## Lattice parameter b and volume per atom calculated for crystals of space group I2_12_12_1 that contain sulfur

The values in the table were obtained from PBEsol calculations in VASP 6.6.1 and cover the lattice parameter b and volume per atom of 16 crystals of space group I2_12_12_1 that contain sulfur.

| crystal | b (Å) | volume per atom (Å³) |
|---|---|---|
| AlCuSeS | 5.4065 | 19.6 |
| Zn2SeS | 5.4984 | 20.8 |
| AlCuTeS | 5.6469 | 22.2 |
| ZnCdSeS | 5.7015 | 23.5 |
| AlAuSeS | 5.7116 | 22.0 |
| SiSeS | 5.7452 | 23.6 |
| LiGaSeS | 5.7742 | 21.3 |
| InCuTeS | 5.8601 | 25.0 |
| GaAgSeS | 5.8725 | 22.5 |
| AlAuTeS | 5.9386 | 24.7 |
| Cd2SeS | 5.9625 | 26.5 |
| InAgSeS | 5.9806 | 25.5 |
| InAuTeS | 6.0688 | 27.8 |
| AlAgTeS | 6.1309 | 24.9 |
| Na2MgSeS | 6.3296 | 26.0 |
| NaInTeS | 7.0123 | 30.5 |

A larger lattice parameter b tended to go with a larger volume per atom in this set. LiGaSeS did not follow this tendency. Its lattice parameter b was larger than that of ZnCdSeS (5.7742 Å against 5.7015 Å), yet its volume per atom was smaller, at 21.3 Å³ against 23.5 Å³. AlAgTeS and Cd2SeS were a further exception: AlAgTeS had the larger lattice parameter b of the two (6.1309 Å against 5.9625 Å), yet its volume per atom was smaller than that of Cd2SeS (24.9 Å³ against 26.5 Å³). We compared the 4 crystals that contain indium with the rest: their mean volume per atom was 27.2 Å³, compared with 23.1 Å³ for the others.